**Calculated density, volume per atom and formation energy of crystals of three elements**

The density, volume per atom and formation energy of 12 crystals of three elements were obtained from HSE06 calculations run in VASP, and the results are tabulated here. The mean atomic mass in the table was not a result of the calculations but followed from the formula.

\begin{tabular}{lrrrr}
\hline
crystal & density (g/cm³) & mean atomic mass (u) & volume per atom (Å³) & formation energy (eV/atom) \\
\hline
BaSrPb4 (P2\_1/m) & 8.00 & 176 & 36.47 & -0.500 \\
Ba8S7O (P-3m1) & 4.51 & 84 & 30.84 & -2.221 \\
HfPb2Se4 (I4/mmm) & 7.50 & 130 & 28.73 & -0.755 \\
BaTiSe3 (P4mm) & 5.43 & 84 & 25.80 & -1.600 \\
Ba4SO3 (Cmce) & 5.49 & 79 & 23.79 & -2.389 \\
Ca5Mg3C16 (Fmmm) & 2.05 & 19 & 15.68 & 0.148 \\
Sr2SnO4 (I4/mmm) & 5.72 & 51 & 14.85 & -2.468 \\
ZnGeO3 (Amm2) & 4.29 & 37 & 14.38 & -1.652 \\
MgCdO2 (R3m) & 4.98 & 42 & 14.07 & -1.829 \\
SrSnO3 (Imma) & 6.38 & 51 & 13.25 & -2.314 \\
Al6AsN5 (P31m) & 3.58 & 26 & 11.85 & -1.227 \\
GaB3N4 (P-43m) & 4.63 & 20 & 7.09 & -0.799 \\
\hline
\end{tabular}

In most cases, a higher mean atomic mass went with a higher density. The tendency did not hold for Ba8S7O and Sr2SnO4. Ba8S7O had a mean atomic mass of 84 u and a density of 4.51 g/cm³, while Sr2SnO4 had 51 u and 5.72 g/cm³, so the higher mean atomic mass came with the lower density. The atoms of Ba8S7O were heavier than those of Sr2SnO4, yet Ba8S7O was the less dense crystal. The reason was its larger volume per atom, 30.84 Å³ compared with 14.85 Å³. In the comparison of BaTiSe3 with SrSnO3, the tendency was broken as well. The mean atomic mass of BaTiSe3 was higher than that of SrSnO3 (84 u against 51 u), but its density was lower (5.43 g/cm³ against 6.38 g/cm³). The lower density of BaTiSe3 came from the room its atoms took up, 25.80 Å³ per atom against 13.25 Å³ for SrSnO3. This outweighed their higher mass. Of the crystals in the table, BaSrPb4 had the highest density, at 8.00 g/cm³, and Ca5Mg3C16 the lowest, at 2.05 g/cm³.